# Distance to the site's neighbours and change in volume per atom in a set of point defects in crystals that contain selenium

For 19 point defects in crystals that contain selenium, the distance to the site's neighbours and change in volume per atom were obtained from r2SCAN calculations carried out with VASP 6.6.1, and the results are collected in the following table.

| crystal | crystal structure | defect | mean distance to neighbours (Å) | change in volume (%) |
|---|---|---|---|---|
| SrCuSeF | P4/nmm | 25% Na | 2.3018 | -0.2 |
| VCu3Se4 | P-43m | 25% As | 2.3658 | 0.4 |
| Zn3CdSeS3 | R3m | 16.7% Au | 2.4837 | 1.4 |
| Cd3SeS2 | P3m1 | 16.7% Ga | 2.4996 | -1.5 |
| Cd2SeS | R3m | 12.5% P | 2.5208 | -0.8 |
| Zn2SeS | P3m1 | Cd-doped, cell of 36 atoms | 2.5661 | 1.4 |
| Sn4Se3S5 | R3m | Nb-doped, cell of 24 atoms | 2.5672 | -0.5 |
| ZnCdSe2 | P3m1 | Ga-doped, cell of 32 atoms | 2.5764 | 1.3 |
| Hg2TeSe | R3m | Zn-doped, cell of 28 atoms | 2.5934 | -1.7 |
| MgZn7Se2S6 | P3m1 | 16.7% Sb | 2.6257 | 4.3 |
| MgZnSe2 | R-3m | Ga-doped, cell of 28 atoms | 2.6852 | 0.7 |
| MgSe2 | P6_3/mmc | Br-doped, cell of 24 atoms | 2.7112 | 1.3 |
| InTlSe2 | I4/mcm | Sn-doped, cell of 32 atoms | 2.7170 | 0.3 |
| InCuSe2 | I-42d | Na-doped, cell of 32 atoms | 2.7295 | 0.2 |
| Mg3Se2S | I-4m2 | 25% Sb | 2.7593 | 4.7 |
| SnSeS | Imma | Bi-doped, cell of 24 atoms | 2.7830 | 1.7 |
| CdPd5Se | P4/mmm | 20% Pt | 2.8121 | 0.2 |
| Ba3SeS2 | P-6m2 | 8.33% La | 3.0471 | -2.3 |
| Pb2TeSe | Pm | Sb-doped, cell of 24 atoms | 3.0532 | -0.3 |

Knowing the distance to the site's neighbours of a crystal in the table gives little indication of its change in volume per atom.